## Band gap and maximum atomic spin moment of crystals of two elements

The band gap and maximum atomic spin moment of 15 crystals of two elements were calculated with HSE06 in VASP 6.6.1 and are gathered in the table that follows. The crystal structures used here had been relaxed beforehand with rev-vdW-DF2.

```
crystal	band gap (eV)	max. spin moment of an atom (μB)
NiBr2 (R-3m)	3.1	1.6
NiCl2 (R-3m)	4.0	1.6
CoCl2 (R-3m)	4.0	2.7
FeTe (NiAs type)	0.0	2.9
CrS2 (CdI2 type)	0.0	2.9
CrS2 (Pa-3)	0.0	2.9
CrCl3 (C2/m)	3.8	3.0
CrBr3 (R-3)	2.9	3.1
FeTe (rock salt)	0.0	3.5
CrBr2 (P-1)	2.9	3.7
MnTe2 (CdI2 type)	0.0	3.9
FeBr3 (R-3)	2.0	4.0
MnTe2 (Pa-3)	0.0	4.1
MnI2 (C2/m)	3.3	4.5
MnBr2 (C2/m)	4.4	4.5
```

Separating out the 4 crystals that contain manganese gives a mean maximum atomic spin moment of 4.2 μB for that group and 2.9 μB for the remainder. Across these crystals, knowing the band gap says little about the maximum atomic spin moment.